Survey of crystals of three elements: band gap, width of the top valence band, volume per atom and c/a ratio

This table gives calculated band gap, width of the top valence band, volume per atom and c/a ratio for 11 crystals of three elements. The method is PBEsol, and the program is the unnamed code.

```
crystal            band gap (eV)  top valence band width (eV)  volume per atom (Å³)    c/a
CaMg2Bi2 (P-3m1)             0.5                          2.1                 29.50  1.605
PbTiO3 (P4mm)                1.7                          1.5                 12.70  1.104
CdGa2Te4 (I-4)               1.1                          1.1                 31.38  1.931
CdIn2Te4 (I-4)               0.8                          1.0                 34.47  1.992
LiTaO3 (P4/mbm)              2.4                          1.0                 11.29  0.729
BiVO4 (I4_1/a)               2.1                          0.8                 12.58  2.267
PbZrO3 (R3c)                 3.0                          0.7                 14.22  2.469
CuScO2 (P6_3/mmc)            2.3                          0.6                 12.53  3.523
Al2CdS4 (I-4)                2.8                          0.5                 22.11  1.839
TaAgO3 (R-3c)                1.8                          0.3                 11.95  2.520
ZnSnO3 (R-3)                 1.4                          0.3                 11.41  2.642
```

Crystals with a larger width of the top valence band mostly have a smaller c/a ratio. The tendency does not hold for BiVO4 and Al2CdS4. The width of the top valence band of BiVO4 is larger (0.8 eV against 0.5 eV), but its c/a ratio is larger (2.267 against 1.839).